## Calculated mean nearest-neighbour distance, effective electron mass and band gap for crystals that contain caesium

I ran PBE calculations in VASP on 9 crystals that contain caesium to get their mean nearest-neighbour distance, effective electron mass and band gap. The table gives the results. Mean atomic masses follow from the formulas and are given here only for comparison.

| crystal | structure | mean nearest-neighbour distance (Å) | mean atomic mass (u) | electron mass (mₑ) | band gap (eV) |
|---|---|---|---|---|---|
| Cs2GePbI6 | P4/m | 3.25 | 130.7 | 0.18 | 1.03 |
| Cs2Se | P6_3/mmc | 3.69 | 114.9 | 0.26 | 1.81 |
| Cs4RbI3Br2 | P4/mmm | 3.88 | 115.8 | 0.31 | 3.54 |
| CsCaBr3 | cubic perovskite | 3.12 | 82.5 | 0.34 | 4.38 |
| CsBr | rock salt | 3.70 | 106.4 | 0.39 | 4.26 |
| Cs4ZrSnI12 | R-3m | 3.20 | 125.8 | 0.46 | 0.65 |
| Cs2AsPH4O8 | Pm | 1.49 | 31.5 | 0.64 | 4.07 |
| Cs3ScV2O8 | P-3m1 | 2.06 | 48.1 | 1.25 | 3.04 |
| Cs2NaYCl6 | Fm-3m | 2.90 | 59.0 | 1.70 | 5.11 |

Where the mean atomic mass is higher, the mean nearest-neighbour distance tends to be larger too, with some exceptions. An exception I find is Cs4ZrSnI12, whose mean atomic mass (125.8 u) is higher than that of CsBr (106.4 u) while its mean nearest-neighbour distance (3.20 Å) is smaller than that of CsBr (3.70 Å). Cs4RbI3Br2 has the largest mean nearest-neighbour distance in the table, 3.88 Å, and Cs2AsPH4O8 the smallest, 1.49 Å.